Point defects in crystals that contain gallium: outward shift of the neighbours and maximum shift of a host atom

Listed here are 8 point defects in crystals that contain gallium with their outward shift of the neighbours and maximum shift of a host atom, all calculated at the PET-OMAD-S level using UPET 0.3.1.

| crystal | crystal structure | defect | mean outward shift of neighbours (Å) | max. shift of a host atom (Å) |
|---|---|---|---|---|
| Al5GaSb2As4 | Cm | As-on-Al antisite (site 3 of 5), cell of 24 atoms | 0.10 | 0.13 |
| CaGaGe | P6_3/mmc | Ge-on-Ga antisite, cell of 36 atoms | 0.06 | 0.30 |
| Hf2Ga | I4/mcm | Ga-on-Hf antisite, cell of 24 atoms | 0.02 | 0.05 |
| AlGa5Ru6 | Pmmm | Ga vacancy (site 2 of 3), cell of 23 atoms | −0.01 | 0.05 |
| Li2GaRh | F-43m | Rh vacancy, cell of 31 atoms | −0.05 | 0.22 |
| AlGaIn2O6 | R3 | Al-on-Ga antisite, cell of 40 atoms | −0.05 | 0.06 |
| HfTiGa4 | I-4m2 | Hf vacancy, cell of 23 atoms | −0.07 | 0.16 |
| Ga2SbP | P-4m2 | Ga-on-Sb antisite, +1% biaxial strain in the (001) plane, cell of 32 atoms | −0.15 | 0.22 |

The largest outward shift of the neighbours belongs to the As-on-Al antisite in Al5GaSb2As4 (0.10 Å), the smallest outward shift of the neighbours to the Ga-on-Sb antisite in Ga2SbP (−0.15 Å). Knowing the maximum shift of a host atom of a crystal here says little about its outward shift of the neighbours.